The volume per atom and shear modulus in this table rest on calculations with MACE-MPA-0+D3(BJ) in MACE 0.3.16 and cover 8 crystals of space group P-1.

| crystal | volume per atom (Å³) | shear modulus (GPa) |
|---|---|---|
| Mg2ZnCdCl8 | 22.36 | 15.7 |
| Ga2Ge4O11 | 14.78 | 27.6 |
| AsP2H5O10 | 9.92 | 24.4 |
| ZrHfCl8 | 28.11 | 7.3 |
| In2Ge4O11 | 16.50 | 23.5 |
| Na2CaZrO4 | 13.01 | 60.2 |
| In2SeS | 24.93 | 18.4 |
| Al2Ge4O11 | 13.99 | 29.4 |

The shear modulus and the volume per atom mostly run in opposite directions: a higher shear modulus usually comes with a smaller volume per atom. Compared with AsP2H5O10, Al2Ge4O11 has a higher shear modulus (29.4 GPa against 24.4 GPa) and still a volume per atom that is larger (13.99 Å³ against 9.92 Å³). A mean shear modulus of 33.0 GPa holds for the 5 crystals that contain oxygen, against 13.8 GPa for the rest. No crystal here exceeds Na2CaZrO4 in shear modulus (60.2 GPa), and none falls below ZrHfCl8 (7.3 GPa).